Table of Fermi velocity and volume per atom for crystals that contain rhodium

For 9 crystals that contain rhodium, the Fermi velocity and volume per atom were computed with LDA, using SIESTA. The results are given in the table.

| crystal | structure | mean Fermi velocity (×10⁵ m/s) | volume per atom (Å³) |
|---|---|---|---|
| ZrRh | CsCl type | 5.75 | 16.89 |
| LiSc2Rh | Heusler | 4.15 | 16.44 |
| AgRh | P3m1 | 3.45 | 14.68 |
| ZrRh3 | Cu3Au type | 4.43 | 14.67 |
| TiAlRh2 | P4/mmm | 3.06 | 13.58 |
| RhIr | R-3m | 6.35 | 13.50 |
| TaCoRhRu | Pmmm | 3.92 | 13.16 |
| Al2RhRu | P4/mmm | 5.71 | 12.88 |
| CuRh | P3m1 | 3.53 | 12.33 |

Looking at the Fermi velocity column, the largest value is 6.35 ×10⁵ m/s for RhIr and the smallest is 3.06 ×10⁵ m/s for TiAlRh2. For this set of crystals, the volume per atom does not follow the Fermi velocity in any obvious way. With Fermi velocities of 5.75 ×10⁵ m/s and 5.71 ×10⁵ m/s, ZrRh and Al2RhRu are hardly different in this respect. Their volumes per atom, 16.89 Å³ and 12.88 Å³, are clearly apart.